Table of density of states near the Fermi level and net spin moment per atom for crystals of space group F-43m

Calculations with PBEsol in VASP gave the density of states near the Fermi level and net spin moment per atom of 10 crystals of space group F-43m, which the table reports.

```
crystal     DOS within 0.2 eV of the Fermi level (states/eV per atom)  net moment per atom (μB)
MnCoRhGe                                                        0.278                     1.250
SrCaTaFeO6                                                      0.285                     0.447
SrCaFeBiO6                                                      0.285                     0.289
BaSrHfVO6                                                       0.323                     0.100
MnAgPtSn                                                        0.377                     1.005
BaMnWSiO6                                                       0.435                     0.383
KLiMoCl6                                                        0.495                     0.222
CrCoRuSi                                                        0.575                     0.750
CaZrFe4                                                         0.756                     0.901
Fe2NiSi                                                         0.992                     1.121
```

The density of states near the Fermi level is highest for Fe2NiSi, at 0.992 states/eV per atom, and lowest for MnCoRhGe, at 0.278 states/eV per atom. The table shows no clear relation between the density of states near the Fermi level and the net spin moment per atom. Averaged over the 3 crystals that contain silicon, the density of states near the Fermi level is 0.667 states/eV per atom. For the remaining crystals it is 0.400 states/eV per atom.

Calculations of this kind do not show whether all of these crystals can be made. Some exist only on paper.